The table lists the density of states near the Fermi level and work function of 9 films that contain indium, calculated with PBE in CP2K 2026.2. Prior to these calculations, all structures were relaxed with PBEsol.

| crystal | crystal structure | film | DOS within 0.2 eV of the Fermi level (states/eV per atom) | work function (eV) |
|---|---|---|---|---|
| In2AuSn2(010) | Fmm2 | 7.3 Å | 0.5 | 4.2 |
| Ga4In(100) | P4/nbm | 5.7 Å | 0.4 | 4.2 |
| InPt2As(100) | Pmn2_1 | 7.4 Å | 0.4 | 4.6 |
| InAu3(100) | Pmmn | 7.1 Å | 0.4 | 4.9 |
| InCu4Ag2Sn(100) | – | 9 Å, In at the surface | 0.4 | 4.6 |
| TiIn(110) | P4/mmm | 8.4 Å | 1.2 | 4.1 |
| BaIn4(100) | I4/mmm | 4.9 Å | 0.8 | 3.8 |
| InAu(110) | – | 8 Å, Au at the surface | 0.3 | 4.5 |
| In2Ni3Bi2(001) | C2/m | 10.2 Å | 0.5 | 3.8 |

For most crystals in the table, a higher density of states near the Fermi level is accompanied by a smaller work function. One deviation is found for InAu3(100) and InAu(110). The density of states near the Fermi level is 0.4 states/eV per atom for InAu3(100) and 0.3 states/eV per atom for InAu(110), while the work function is 4.9 eV and 4.5 eV, so the work function of InAu3(100) is larger despite its higher density of states near the Fermi level. The 3 crystals that contain gold have a mean work function of 4.5 eV, the remaining ones a mean of 4.2 eV.